**Calculated change in volume per atom, maximum atomic spin moment and substitution energy of point defects in crystals that contain scandium**

For 7 point defects in crystals that contain scandium we computed the change in volume per atom, maximum atomic spin moment and substitution energy at the PBEsol level in VASP. The results are given in the following table.

| crystal | crystal structure | defect | change in volume (%) | max. spin moment of an atom (μB) | substitution energy (eV) |
|---|---|---|---|---|---|
| Sc2Si2O7 | Fd-3m | Cd-doped, cell of 44 atoms | 1.28 | 0.078 | 8.068 |
| Sc4AlN5 | R-3m | Hg-doped, cell of 40 atoms | 2.61 | 0.125 | 6.746 |
| MgScGaO4 | R3m | Ag-doped, cell of 28 atoms | 2.15 | 0.393 | 6.521 |
| ScAlO3 | R3c | Sn-doped, cell of 40 atoms | 4.21 | 0.291 | 6.402 |
| LuScTa2O8 | P2 | W-doped, cell of 24 atoms | −0.65 | 0.658 | 3.662 |
| ScCd3 | P6_3/mmc | Mn-doped, cell of 24 atoms | −1.33 | 3.699 | 2.026 |
| ScRu | CsCl type | Mn-doped, cell of 32 atoms | −1.38 | 2.633 | 1.233 |

Broadly speaking, the crystals whose change in volume per atom is larger are the ones whose maximum atomic spin moment is smaller. The trend does not hold for Sn-doped ScAlO3 and Cd-doped Sc2Si2O7. The change in volume per atom is 4.21 % for Sn-doped ScAlO3 and 1.28 % for Cd-doped Sc2Si2O7, while the maximum atomic spin moment is 0.291 μB for Sn-doped ScAlO3, which is larger than the 0.078 μB of Cd-doped Sc2Si2O7. These are neutral defects, and the energies refer to exchange of atoms with the pure elements.